Point defects in crystals that contain beryllium: calculated change in volume per atom and distance to the site's neighbours

This table gives change in volume per atom and distance to the site's neighbours for 15 point defects in crystals that contain beryllium. The values are not measured. They were calculated with r2SCAN, using VASP.

| crystal | crystal structure | defect | change in volume (%) | mean distance to neighbours (Å) |
|---|---|---|---|---|
| BeSnAs2 | I-42d | Si-doped, cell of 32 atoms | −1.899 | 2.4095 |
| BeO | wurtzite | 2.78% P | 3.180 | 1.9730 |
| Zn2BeS3 | P3m1 | 25% In | 6.667 | 2.6585 |
| NaBeAs | P6_3/mmc | Fe-doped, cell of 24 atoms | 3.065 | 2.3350 |
| TiBe12 | I4/mmm | Hf-doped, cell of 52 atoms | 1.119 | 2.7084 |
| BeCdTeSe | P3m1 | 11.1% Sb | 1.039 | 2.3775 |
| BeSiAs2 | I-42d | Ge-doped, cell of 32 atoms | 0.105 | 2.3295 |
| Be2C | antifluorite | P-doped, cell of 24 atoms | 8.512 | 2.0869 |
| Be3CdSeS3 | P3m1 | Sb-doped, cell of 32 atoms | 1.832 | 2.3672 |
| BeCo | CsCl type | As-doped, cell of 32 atoms | 2.401 | 2.2863 |
| ZnBeSi2As4 | I-4 | Ga-doped, cell of 32 atoms | 0.017 | 2.4494 |
| BeS | zinc blende | 12.5% Br | 3.615 | 2.4974 |
| BeCd3SeS3 | R3m | Cl-doped, cell of 32 atoms | 0.727 | 2.2176 |
| BeTe | zinc blende | As-doped, cell of 54 atoms | 1.813 | 2.7737 |
| BeSe | zinc blende | 12.5% I | 4.776 | 2.6694 |

There is no clear trend linking the distance to the site's neighbours to the change in volume per atom in this set of crystals.